### Calculated maximum atomic spin moment and band gap on the k-point mesh for crystals of space group P-3m1

In this section we look at 13 crystals of space group P-3m1, whose maximum atomic spin moment and band gap on the k-point mesh were calculated with r2SCAN in VASP 6.6.1 and are given in the table below. The crystal structures used here had been relaxed beforehand with PBE+U. Gaps under 0.1 eV are given as zero. The column for the mean atomic mass requires no calculation, as it is given by the formula of each crystal.

\begin{tabular}{lrrr}
\hline
crystal & max. spin moment of an atom (μB) & mean atomic mass (u) & gap on the k-point mesh (eV) \\
\hline
Li2CoO2F & 0.00 & 21 & 1.96 \\
Na6Ti2MnF18 & 2.83 & 23 & 3.44 \\
Na3V3O8 & 1.69 & 25 & 0.73 \\
Ca5V4NiO15 & 1.54 & 28 & 0.00 \\
K4Zr3V2O12 & 1.13 & 34 & 0.77 \\
V2InMo4O17 & 0.68 & 36 & 0.00 \\
Rb3V2FeO8 & 4.15 & 39 & 1.80 \\
Rb3YV2O8 & 0.00 & 41 & 3.52 \\
TiCr2Ag6F18 & 2.72 & 42 & 0.00 \\
Sr3Nb2FeO9 & 3.89 & 43 & 0.00 \\
Sr3Ta2MnO9 & 4.48 & 55 & 1.24 \\
Cr2In2Tl2O7 & 1.47 & 66 & 0.00 \\
V2Tl4O7 & 0.00 & 79 & 2.67 \\
\hline
\end{tabular}

The maximum atomic spin moment does not appear to follow the band gap on the k-point mesh in any clear way across this table.